This entry gives volume per atom, density of states near the Fermi level and formation energy for 13 crystals that contain silver. The values come from PBEsol calculations in VASP. Unlike the other columns, the mean atomic mass is derived from the formula.

| crystal | volume per atom (Å³) | DOS within 0.2 eV of the Fermi level (states/eV per atom) | formation energy (eV/atom) | mean atomic mass (u) |
|---|---|---|---|---|
| SrAg2BiP (I4mm) | 23.3 | 0.4 | -0.360 | 108.66 |
| AgSn (CsCl type) | 21.3 | 0.4 | 0.070 | 113.29 |
| AgSb (NiAs type) | 22.9 | 0.4 | 0.067 | 114.81 |
| NaAgB2C2 (P-3m1) | 9.6 | 0.1 | 0.191 | 29.42 |
| AlCu2Ag (Pm) | 13.6 | 0.3 | -0.033 | 65.49 |
| Li4AlAgPd2 (R-3m) | 13.5 | 0.3 | -0.327 | 46.93 |
| Zr2GaAgO6 (P4/mmm) | 13.3 | 0.5 | -1.938 | 45.60 |
| MgAg (CsCl type) | 17.7 | 0.3 | -0.253 | 66.09 |
| Ga3AgSn (R3m) | 19.4 | 0.4 | 0.032 | 87.15 |
| CoAgSi2As2 (R3m) | 16.5 | 0.4 | 0.046 | 62.14 |
| Cs2AlAgH6 (Fm-3m) | 14.1 | 0.0 | -0.099 | 40.67 |
| Nb3Ag4 (I4/mmm) | 17.1 | 0.7 | 0.278 | 101.46 |
| ZnAgN (P6_3/mmc) | 13.2 | 0.1 | 0.484 | 62.42 |

The formation energy of ZnAgN is 0.484 eV/atom, the highest here. The formation energy of Zr2GaAgO6 is -1.938 eV/atom, the lowest here. There is no clear link between mean atomic mass and formation energy here.